Each row holds one of 6 sheets that contain germanium. The columns give mean nearest-neighbour distance, band gap and electron affinity. The values come from calculations with LDA in VASP.

| crystal | form | mean nearest-neighbour distance (Å) | band gap (eV) | electron affinity (eV) |
|---|---|---|---|---|
| GeBi2Te4 | single layer | 2.993 | 0.92 | 4.41 |
| Sc2GeTe4 | single layer | 2.847 | 0.65 | 4.75 |
| Ge4Te2SeS | single layer | 2.552 | 0.76 | 3.56 |
| GeS | single layer | 2.364 | 1.19 | 3.49 |
| MgGe2O3 | single layer | 1.960 | 2.48 | 2.46 |
| GeC | turned 180°, C over a hollow | 1.861 | 1.01 | 4.24 |

The electron affinity is largest for Sc2GeTe4 (4.75 eV). It is smallest for MgGe2O3 (2.46 eV). Crystals with a larger band gap mostly have a smaller electron affinity. The rule has exceptions. One exception is GeBi2Te4. Its band gap of 0.92 eV exceeds the 0.76 eV of Ge4Te2SeS. Its electron affinity, 4.41 eV, is nevertheless larger than the 3.56 eV of Ge4Te2SeS. The mean electron affinity is 4.24 eV for crystals that contain tellurium. There are 3 of them. The remaining crystals average 3.40 eV.